The following table collects the calculated Poisson's ratio and elastic constant C44 of 16 crystals that contain molybdenum. The calculations were carried out in UPET at the PET-OMAD-S level.

| crystal | Poisson's ratio | C44 (GPa) |
|---|---|---|
| Ta2WMo2C5 (P3m1) | 0.2503 | 174 |
| MoN2 (P6_3/mmc) | 0.2560 | 200 |
| AlWMo2 (P4_2/mmc) | 0.2615 | 110 |
| ZrNb2MoN4 (P-3m1) | 0.2632 | 180 |
| W2MoO9 (P-3m1) | 0.2741 | 203 |
| MoP (WC type) | 0.2810 | 161 |
| Hf2NbMoN4 (P-6m2) | 0.2941 | 126 |
| Ta2VMoC2 (P3m1) | 0.3130 | 67 |
| HfMoN (P3m1) | 0.3229 | 68 |
| TaMoN (P3m1) | 0.3352 | 105 |
| LiTa2Mo (Heusler) | 0.3510 | 71 |
| W3MoN4 (P-6m2) | 0.3527 | 82 |
| CaMoSe4 (I4_1/a) | 0.3649 | 12 |
| Pt5Mo (P-62m) | 0.3699 | 59 |
| MoGeO4 (I-4m2) | 0.3722 | 35 |
| Re6WMo (P-6m2) | 0.3744 | 74 |

Crystals with a higher Poisson's ratio tend to have a lower elastic constant C44. A counterexample is provided by W3MoN4 and Ta2VMoC2. The Poisson's ratio is 0.3527 for W3MoN4 and 0.3130 for Ta2VMoC2, so that of W3MoN4 is higher. The elastic constant C44 is 82 GPa for W3MoN4 and 67 GPa for Ta2VMoC2, so that of W3MoN4 is higher. Another case of this kind concerns W2MoO9 and Ta2WMo2C5. Although the Poisson's ratio of W2MoO9 (0.2741) is higher than that of Ta2WMo2C5 (0.2503), the elastic constant C44 of W2MoO9, 203 GPa, is higher than the 174 GPa found for Ta2WMo2C5. Of all crystals listed, Re6WMo has the highest Poisson's ratio (0.3744) and Ta2WMo2C5 the lowest (0.2503).